Listed are 18 films with (11-20) faces. For each, mean nearest-neighbour distance and surface energy were calculated with CHGNet 0.3.0, using the chgnet package.

\begin{tabular}{lrrrr}
\hline
crystal & crystal structure & film & mean nearest-neighbour distance (Å) & surface energy (J/m²) \\
\hline
SnPbTe2(11-20) & R-3m & 9.0 Å & 3.00 & 0.1 \\
Sc2Al(11-20) & P6\_3/mmc & 4.9 Å & 2.96 & 0.8 \\
CaCd2As2(11-20) & P-3m1 & 8.9 Å & 2.76 & 0.3 \\
NaSn2As2(11-20) & R-3m & 6.1 Å & 2.73 & 0.2 \\
Zn2CdTe3(11-20) & P3m1 & 6.7 Å & 2.65 & 0.1 \\
NiPt(11-20) & R-3m & 8.0 Å & 2.55 & 1.5 \\
CoAg(11-20) & WC type & 6.8 Å & 2.48 & 0.7 \\
FeCu(11-20) & R-3m & 4.9 Å & 2.46 & 1.5 \\
AlCo(11-20) & R-3m & 5.4 Å & 2.40 & 1.7 \\
RbLaO2(11-20) & R-3m & 3.8 Å & 2.36 & 0.4 \\
Zn2SeS(11-20) & R3m & 7.8 Å & 2.34 & 0.3 \\
ZnS(11-20) & wurtzite & 3.8 Å & 2.27 & 0.3 \\
LaYO3(11-20) & P3m1 & 7.6 Å & 2.22 & 0.8 \\
CdO(11-20) & wurtzite & 7.3 Å & 2.16 & 0.6 \\
La2ZnNiO6(11-20) & R-3 & 11.0 Å & 2.01 & 0.7 \\
Al2CO(11-20) & P-6m2 & 8.6 Å & 1.93 & 0.8 \\
Al2O3(11-20) & R-3 & 7.2 Å & 1.81 & 1.3 \\
AlBN2(11-20) & P3m1 & 5.7 Å & 1.54 & 0.0 \\
\hline
\end{tabular}

The largest value of surface energy belongs to AlCo(11-20) (1.7 J/m²), the smallest to AlBN2(11-20) (0.0 J/m²). The values of mean nearest-neighbour distance give no clear indication of surface energy here. SnPbTe2(11-20) and Sc2Al(11-20) have nearly the same mean nearest-neighbour distance (3.00 Å and 2.96 Å) but clearly different surface energy (0.1 J/m² and 0.8 J/m²).